Each of the 16 films that contain iridium below is given with its surface energy and mean nearest-neighbour distance. These were calculated with MACE-MPA-0 in MACE.

| crystal | crystal structure | film | surface energy (J/m²) | mean nearest-neighbour distance (Å) |
|---|---|---|---|---|
| IrTe2(010) | C2/m | 8.0 Å | 0.8 | 2.58 |
| ZnIr2B2(101) | I4/mmm | 5.8 Å | 1.8 | 2.12 |
| Co2Ir(11-20) | CdI2 type | 5.3 Å | 2.4 | 2.40 |
| IrO2(100) | rutile | 17.9 Å | 1.8 | 1.98 |
| Pt2Ir(001) | Immm | 4.2 Å | 2.0 | 2.68 |
| Co3IrRu(110) | I4mm | 5.5 Å | 2.6 | 2.46 |
| Sc2PtIr(110) | P4/mmm | 9.1 Å | 1.3 | 2.75 |
| PdIr(110) | P4/mmm | 5.8 Å | 2.1 | 2.68 |
| Co5Ir(010) | Cmmm | 15.8 Å | 2.7 | 2.49 |
| TaIrSi2(100) | Pmn2_1 | 6.2 Å | 1.4 | 2.47 |
| Co6Ir(100) | C2/m | 12.4 Å | 2.3 | 2.46 |
| NbIrSi(100) | Pnma | 12.8 Å | 2.9 | 2.49 |
| Mn3Ir(0001) | P6_3/mmc | 8.1 Å | 2.3 | 2.54 |
| IrRu(001) | Pmmn | 19.0 Å | 3.5 | 2.65 |
| PtIr(010) | Pmmn | 5.8 Å | 2.3 | 2.68 |
| IrSnO4(110) | I4_1md | 4.6 Å | 1.2 | 1.97 |

Of these crystals, IrRu(001) has the highest surface energy, at 3.5 J/m². IrTe2(010) has the lowest surface energy, at 0.8 J/m². In this table, the surface energy does not clearly track the mean nearest-neighbour distance.